The table lists 8 crystals that contain indium with their effective electron mass and band gap. Every value comes from my SCAN calculations in VASP.

| crystal | structure | electron mass (mₑ) | band gap (eV) |
|---|---|---|---|
| ScGaInN3 | P3m1 | 0.40 | 2.0 |
| ScInO3 | Pna2_1 | 0.38 | 3.3 |
| AlInAs2 | P-4m2 | 0.08 | 1.1 |
| Sc2AlInO6 | P-6m2 | 0.59 | 3.0 |
| Al2InSb3 | I-4m2 | 0.06 | 1.0 |
| YSc3InN5 | Imm2 | 0.34 | 1.0 |
| In5BN6 | P31m | 0.06 | 0.4 |
| ScIn3O6 | Pc | 0.28 | 2.4 |

Where the band gap is larger, the effective electron mass is mostly larger as well. One case that goes against this is AlInAs2 and YSc3InN5: AlInAs2 has the larger band gap of the two (1.1 eV against 1.0 eV), yet its effective electron mass of 0.08 mₑ is smaller than the 0.34 mₑ of YSc3InN5.